# Density of states near the Fermi level and lattice parameter c of crystals of space group P4/mmm that contain carbon

We calculated the density of states near the Fermi level and lattice parameter c of 6 crystals of space group P4/mmm that contain carbon with PBE+rVV10L, using VASP 6.6.1. The results are listed below.

```
crystal  DOS within 0.2 eV of the Fermi level (states/eV per atom)   c (Å)
NbVC2                                                        0.533  4.3361
TiNbCN                                                       0.395  4.3787
TiNbC2                                                       0.328  4.4147
HfNbC2                                                       0.306  4.5549
HfNbCN                                                       0.370  4.5574
ZrNbC2                                                       0.321  4.5817
```

The density of states near the Fermi level ranges from 0.306 states/eV per atom for HfNbC2 to 0.533 states/eV per atom for NbVC2. Crystals with a higher density of states near the Fermi level mostly have a smaller lattice parameter c.

The tendency does not hold for HfNbCN and TiNbC2. Although HfNbCN has a higher density of states near the Fermi level (0.370 states/eV per atom against 0.328 states/eV per atom), its lattice parameter c of 4.5574 Å is larger than the 4.4147 Å of TiNbC2. Down the group, the density of states near the Fermi level falls without a break: TiNbC2 0.328 states/eV per atom, ZrNbC2 0.321 states/eV per atom, HfNbC2 0.306 states/eV per atom.